Density of states near the Fermi level, mean nearest-neighbour distance and Fermi velocity of crystals that contain copper: calculated values

Calculations with HSE06 in the unnamed plane-wave code provided the density of states near the Fermi level, mean nearest-neighbour distance and Fermi velocity of the 13 crystals that contain copper collected in the following table.

```
crystal     structure  DOS within 0.2 eV of the Fermi level (states/eV per atom)  mean nearest-neighbour distance (Å)  mean Fermi velocity (×10⁵ m/s)
InCuAu2        I4/mmm                                                      0.225                                2.847                           16.02
ScInCu2       Heusler                                                      0.281                                2.774                            7.57
NiCu3          I4/mmm                                                      0.295                                2.520                            8.54
CuAuO2           R-3m                                                      0.315                                1.908                            4.78
Ti2Cu          I4/mmm                                                      0.319                                2.715                            4.97
InCu2N           R-3m                                                      0.328                                2.268                            7.88
CuPt           P4/mmm                                                      0.444                                2.649                            7.12
MgScCu2       Heusler                                                      0.561                                2.777                            6.03
Cu2O     antifluorite                                                      0.614                                2.218                            1.11
ZrCuN2           P3m1                                                      0.652                                2.027                            3.11
Ti2CuMo        P4/mmm                                                      0.687                                2.685                            4.33
Ti2CuW         P4/mmm                                                      0.744                                2.697                            4.29
La2CdCu        P4/mmm                                                      0.879                                3.243                            3.68
```

The density of states near the Fermi level and the Fermi velocity vary largely in opposite directions: a higher density of states near the Fermi level usually coincides with a lower Fermi velocity. A counterexample is provided by CuPt and CuAuO2. With a density of states near the Fermi level of 0.444 states/eV per atom, CuPt exceeds the 0.315 states/eV per atom of CuAuO2 in this respect, yet its Fermi velocity is higher: 7.12 ×10⁵ m/s, as opposed to 4.78 ×10⁵ m/s for CuAuO2. Among the crystals in the table, 3 contain indium. Their mean density of states near the Fermi level is 0.278 states/eV per atom, compared with 0.551 states/eV per atom for the remainder.